Computed gap between filled and empty levels and maximum atomic spin moment for point defects in crystals that contain selenium

This table contains gap between filled and empty levels and maximum atomic spin moment of 18 point defects in crystals that contain selenium, computed at the HSE06 level with VASP. The geometries used here were obtained from an earlier relaxation with r2SCAN.

| crystal | crystal structure | defect | gap between filled and empty levels (eV) | max. spin moment of an atom (μB) |
|---|---|---|---|---|
| ZrSe2 | P2_1/c | 12.5% Ta | 0.469 | 0.67 |
| GaCuSe2 | I-42d | W-doped, cell of 32 atoms | 0.606 | 0.73 |
| CdHgSeS | P3m1 | Cd vacancy, cell of 35 atoms | 0.049 | 0.21 |
| RbLiSe | P4/nmm | Pt-doped, cell of 24 atoms | 1.162 | 0.59 |
| MgMnCr4Se8 | F-43m | Se vacancy (next to 3 Cr and 1 Mn), cell of 27 atoms | 0.000 | 4.49 |
| CuBSe2 | I-42d | I-doped, cell of 32 atoms | 1.007 | 0.20 |
| Sn3Se5S | – | Bi-doped, sheet, cell of 27 atoms | 0.165 | 0.24 |
| Bi2SeO2 | I4/mmm | 10% Ru | 0.000 | 1.10 |
| MoSeS | – | 12.5% Cl, sheet | 0.908 | 0.79 |
| Cr4AlCuSe8 | F-43m | 6.25% I | 0.000 | 3.40 |
| ReSeS | F-43m | Br-doped, cell of 24 atoms | 0.544 | 0.54 |
| InCuSe2 | I-42d | Mo-doped, cell of 32 atoms | 0.390 | 0.85 |
| Re2MoSe4 | P1 | Ru-doped, cell of 28 atoms | 0.743 | 0.58 |
| Mg2Cd3Se4S | Imm2 | As-doped, cell of 30 atoms | 1.008 | 0.33 |
| Be2GaCuSe4 | I-42m | Co-doped, cell of 32 atoms | 1.338 | 1.88 |
| CuBiSeO | P4/nmm | Co-doped, cell of 32 atoms | 0.508 | 1.92 |
| MgSe | wurtzite | Ge-doped, cell of 48 atoms | 0.722 | 0.59 |
| AlCuSe2 | I-42d | Sn-doped, cell of 32 atoms | 0.000 | 0.00 |

No clear relation between the gap between filled and empty levels and the maximum atomic spin moment is seen in this table. At the top of the range in maximum atomic spin moment stands the Se vacancy in MgMnCr4Se8 with 4.49 μB. At the bottom stands Sn-doped AlCuSe2 with 0.00 μB.